## Computed values of density of states near the Fermi level, degree of spin polarisation near the Fermi level and net spin moment per atom for crystals of space group I4/mmm

Calculations with LAK, run in VASP 6.6.1, provide the density of states near the Fermi level, degree of spin polarisation near the Fermi level and net spin moment per atom of the 10 crystals of space group I4/mmm listed below. The atomic positions and cell shapes had been optimized beforehand with PBE.

```
crystal,DOS within 0.2 eV of the Fermi level (states/eV per atom),degree of spin polarisation (%),net moment per atom (μB)
FeNi2,0.63,57.5,1.45
MnNi4,0.75,63.6,1.34
NdNi2Ge2,0.85,30.1,0.86
TiAl2Co2,0.74,39.5,0.69
Al2Co2Cu,0.53,52.1,0.59
CsNi2Se2,0.61,66.1,0.59
VPd3,0.78,42.9,0.39
Sc2MnS4Cl2,0.58,98.8,0.33
Sr2RuO4,0.18,98.6,0.29
Sr2RhO4,0.33,91.2,0.15
```

A higher density of states near the Fermi level is usually accompanied by a larger net spin moment per atom in this table. Not every pair follows the trend. VPd3, whose density of states near the Fermi level is higher than that of FeNi2 (0.78 states/eV per atom versus 0.63 states/eV per atom), has a net spin moment per atom of 0.39 μB, which is smaller than the 1.45 μB found for FeNi2.

Although the density of states near the Fermi level of MnNi4 (0.75 states/eV per atom) is close to that of TiAl2Co2 (0.74 states/eV per atom), the two differ markedly in net spin moment per atom, with 1.34 μB and 0.69 μB. The extremes of the net spin moment per atom in this set are FeNi2, at 1.45 μB, and Sr2RhO4, at 0.15 μB, the former being the largest and the latter the smallest. Splitting the table into the 4 crystals that contain nickel and the remainder gives mean net spin moments per atom of 1.06 μB and 0.41 μB, respectively.